## Results for crystals that contain germanium: minimum direct gaps

I have now computed minimum direct gaps for 13 crystals that contain germanium with HSE06, running the unnamed code, and the results are collected in the following table. The crystal structures used here had already been relaxed with r2SCAN before I ran these calculations. Unlike the other columns, the mean atomic mass needs no calculation beyond the formula.

```
crystal           minimum direct gap (eV)  mean atomic mass (u)
Mg2SiGeN4 (I-4)                     4.877                    26
Ca2SiGeN4 (I-4)                     5.008                    30
GeO2 (rutile)                       3.736                    35
ZrGeO4 (I4_1/a)                     5.928                    38
In2SiGeO7 (Cm)                      4.335                    40
Sr2SiGeN4 (I-4)                     4.807                    41
HfTiGe2O8 (I-4)                     4.363                    42
GeSn3O8 (C2/m)                      2.864                    46
ZnCu2GeS4 (I-4)                     1.905                    49
Ba2SiGeN4 (I-4)                     3.780                    54
Si3Ge5 (R3m)                        1.185                    56
SiGe3 (P-3m1)                       0.886                    61
ZnCu2GeTe4 (I-4)                    0.732                    97
```

On the whole, a smaller minimum direct gap is mostly found in the crystals whose mean atomic mass is higher. The trend fails for Sr2SiGeN4 and GeO2. Sr2SiGeN4 leads in mean atomic mass, 41 u to 35 u, and yet its minimum direct gap of 4.807 eV is larger than the 3.736 eV of GeO2. I see a further case with ZrGeO4 and Mg2SiGeN4: ZrGeO4 has the higher mean atomic mass (38 u, compared with 26 u for Mg2SiGeN4), but its minimum direct gap is larger, at 5.928 eV against 4.877 eV. ZrGeO4 comes out with the largest minimum direct gap in the table, 5.928 eV, while the smallest minimum direct gap, 0.732 eV, belongs to ZnCu2GeTe4. For the series Mg2SiGeN4 4.877 eV, Ca2SiGeN4 5.008 eV, Sr2SiGeN4 4.807 eV, Ba2SiGeN4 3.780 eV, in which a single element moves down its group, the minimum direct gap does not follow a single direction. For the 4 entries that contain nitrogen, I get a mean minimum direct gap of 4.618 eV. The other crystals give a mean of 2.882 eV.

Some of these crystals exist only on paper, and calculations of this kind cannot show whether each of them can be made.